For 14 crystals that contain vanadium we compute the elastic constant C44 and linear thermal expansion coefficient at 300 K with PET-OMAD-S in UPET 0.3.1. The table gives the values.

| crystal | structure | C44 (GPa) | linear thermal expansion at 300 K (×10⁻⁶/K) |
|---|---|---|---|
| TaVN2 | P-6m2 | 197 | 5.4 |
| VWN2 | P-6m2 | 184 | 5.3 |
| VAs | NiAs type | 182 | 10.2 |
| VC | rock salt | 150 | 8.0 |
| TiVC2 | P4/mmm | 141 | 9.3 |
| VPd | P4/mmm | 137 | 9.4 |
| VGaFe2 | Heusler | 132 | 8.9 |
| VCoSi | half-Heusler | 103 | 6.1 |
| VZn3 | Cu3Au type | 87 | 10.9 |
| V3Pt | Pm-3n | 86 | 7.5 |
| V2Al | I4/mmm | 84 | 7.2 |
| V3Sb | Pm-3n | 73 | 8.7 |
| YVO4 | I4_1/amd | 43 | 4.1 |
| VCr | CsCl type | 16 | 8.9 |

VZn3 has the largest linear thermal expansion coefficient at 300 K in the table (10.9 ×10⁻⁶/K), and YVO4 has the smallest linear thermal expansion coefficient at 300 K (4.1 ×10⁻⁶/K). Comparing the linear thermal expansion coefficient at 300 K with the elastic constant C44, we see no consistent pattern.